Calculations with SIESTA at the PBE level yielded the bulk modulus, effective electron mass, longitudinal speed of sound and band gap reported below for 15 crystals that contain sulfur.

```
crystal	structure	bulk modulus (GPa)	electron mass (mₑ)	longitudinal speed of sound (km/s)	band gap (eV)
ZrSO	P2_13	132	0.98	6.4	2.4
KNbSO2	P4mm	64	0.49	5.4	1.6
Zn4CdS5	I-4m2	76	0.16	5.2	1.9
Zn4SeS3	P-43m	76	0.15	5.1	1.9
Na4SeSO8	F222	42	0.79	5.0	3.0
Mg3TeSeS	Imm2	44	0.21	4.6	1.9
BaS	rock salt	43	0.41	4.3	2.4
BaSnS2	R-3m	48	0.28	4.3	1.4
SrPbS2O6	Pm	54	1.15	4.2	3.7
Ba4SeS3	Pm-3m	41	0.39	4.1	2.4
Cd6SeS5	P3m1	54	0.11	4.0	0.8
ZnHgS2	P3m1	58	0.08	3.9	0.5
CsLiS	P6_3/mmc	24	0.32	3.7	2.4
InCdS2Br	C2/m	37	0.49	3.5	1.4
Na3SbSe2S2	Fmm2	13	0.76	2.6	1.1
```

- The longitudinal speed of sound ranges from 2.6 km/s for Na3SbSe2S2 to 6.4 km/s for ZrSO.
- Across the table, the longitudinal speed of sound generally follows the bulk modulus: where the bulk modulus is higher, the longitudinal speed of sound is usually higher too.
- For ZnHgS2 and Na4SeSO8 the tendency does not hold. With 58 GPa, the bulk modulus of ZnHgS2 is higher than the 42 GPa of Na4SeSO8, yet its longitudinal speed of sound, 3.9 km/s, is lower than 5.0 km/s.
- An additional exception appears for Cd6SeS5 and BaS, where the higher bulk modulus belongs to Cd6SeS5 (54 GPa, as opposed to 43 GPa) even though the longitudinal speed of sound of Cd6SeS5 is lower (4.0 km/s compared with 4.3 km/s).